# Calculated density and volume per atom for a set of crystals of three elements

Listed below are 7 crystals of three elements together with their density and volume per atom. These quantities were computed with BLYP+D4, and the calculations were run in VASP 6.6.1. Unlike the other quantities, the mean atomic mass is determined by the formula alone and was not calculated.

<table>
<tr><th>crystal</th><th>structure</th><th>density (g/cm³)</th><th>mean atomic mass (u)</th><th>volume per atom (Å³)</th></tr>
<tr><td>BaZrO3</td><td>cubic perovskite</td><td>6.011</td><td>55</td><td>15.3</td></tr>
<tr><td>BiClO</td><td>P4/nmm</td><td>7.599</td><td>87</td><td>19.0</td></tr>
<tr><td>CsPbCl3</td><td>cubic perovskite</td><td>3.934</td><td>89</td><td>37.7</td></tr>
<tr><td>CsCaF3</td><td>cubic perovskite</td><td>3.960</td><td>46</td><td>19.3</td></tr>
<tr><td>SrAuSi3</td><td>I4mm</td><td>6.224</td><td>74</td><td>19.7</td></tr>
<tr><td>MnCrAs</td><td>P4/nmm</td><td>7.901</td><td>61</td><td>12.7</td></tr>
<tr><td>CsAuBr3</td><td>I4/mmm</td><td>5.281</td><td>114</td><td>35.8</td></tr>
</table>

The values of the density span the interval between 3.934 g/cm³, found for CsPbCl3, and 7.901 g/cm³, found for MnCrAs. The volume per atom and the density vary largely in opposite directions: a larger volume per atom usually coincides with a lower density. One deviation concerns BiClO and BaZrO3. The volume per atom is larger for BiClO, at 19.0 Å³ against 15.3 Å³, but the density of BiClO, 7.599 g/cm³, is higher than that of BaZrO3, 6.011 g/cm³. The mean atomic mass of BiClO is 87 u, whereas that of BaZrO3 is 55 u. Because density is this mass divided by the volume per atom, the heavier atoms of BiClO make it the denser crystal even though its volume per atom is larger.